Surface energy and mean nearest-neighbour distance of films with (100) faces

Below are 10 films with (100) faces. For each, the surface energy and mean nearest-neighbour distance are given. The values come from PET-OMat-S calculations in UPET 0.3.1.

```
crystal         crystal structure    film  surface energy (J/m²)  mean nearest-neighbour distance (Å)
NbVO4(100)                   Imm2   8.0 Å                    0.4                                1.885
Sc3GaN4(100)               I4/mmm   4.5 Å                    0.9                                2.120
Cu2GeSe2S(100)             Cmc2_1  11.5 Å                    0.1                                2.303
TaMo(100)                    Cmmm   6.5 Å                    3.1                                2.650
SrBrF(100)                 P4/nmm   4.2 Å                    0.2                                2.674
FeCo4(100)                   C2/m   7.1 Å                    2.5                                2.426
LaFe2AsN(100)                Cmcm   7.7 Å                    1.4                                2.059
GaAlN2(100)                Pmn2_1   7.9 Å                    2.0                                1.869
AlGa4As5(100)                 I-4  18.0 Å                    0.9                                2.496
Mn2B(100)                  I4/mcm   5.0 Å                    3.6                                2.140
```

The surface energy is highest for Mn2B(100), 3.6 J/m², and lowest for Cu2GeSe2S(100), 0.1 J/m². In this table the mean nearest-neighbour distance and the surface energy show no clear relation. Compare TaMo(100) and SrBrF(100). Mean nearest-neighbour distance: 2.650 Å and 2.674 Å. Surface energy: 3.1 J/m² and 0.2 J/m². Similar mean nearest-neighbour distance, different surface energy.